## Calculated values of density, minimum direct gap and mean nearest-neighbour distance across crystals that contain oxygen

We compute the density, minimum direct gap and mean nearest-neighbour distance of 16 crystals that contain oxygen with TPSS, using VASP, and collect the results in the table below. The mean atomic mass does not come from the calculations but follows directly from the formula.

```
crystal                    density (g/cm³)  minimum direct gap (eV)  mean nearest-neighbour distance (Å)  mean atomic mass (u)
HfO2 (P4_2/nmc)                      10.57                      4.8                                2.074                 70.16
HfO2 (Pbca)                           8.89                      4.4                                2.052                 70.16
SnO2 (fluorite)                       7.57                      1.6                                2.206                 50.24
Ta2O5 (Cmmm)                          7.43                      2.8                                1.949                 63.13
HfTiSn2O6 (Fm-3m)                     7.15                      1.8                                2.146                 55.98
Ba2TiSnO6 (Amm2)                      6.53                      2.6                                2.147                 53.72
LaTiAlSnO6 (F-43m)                    6.20                      2.1                                2.071                 42.85
AlGaIn2O6 (P-6m2)                     6.12                      2.1                                1.972                 42.23
SrTiO3 (cubic perovskite)             5.02                      2.3                                2.127                 36.70
SrO (rock salt)                       4.95                      3.5                                2.591                 51.81
CuScO2 (R-3m)                         4.49                      2.3                                1.917                 35.12
TiGeO3 (P4mm)                         4.48                      2.7                                1.928                 33.70
RbNbO3 (P4mm)                         4.40                      2.5                                2.120                 45.27
Cs2SrV4O12 (P4/mmm)                   3.42                      2.6                                1.915                 39.43
BeO (wurtzite)                        2.98                      7.5                                1.653                 12.51
TiSO5 (Pnma)                          2.70                      2.2                                1.570                 22.85
```

We find no clear trend linking the mean nearest-neighbour distance to the minimum direct gap across these crystals. BeO has the largest minimum direct gap in the table (7.5 eV), and SnO2 has the smallest minimum direct gap (1.6 eV).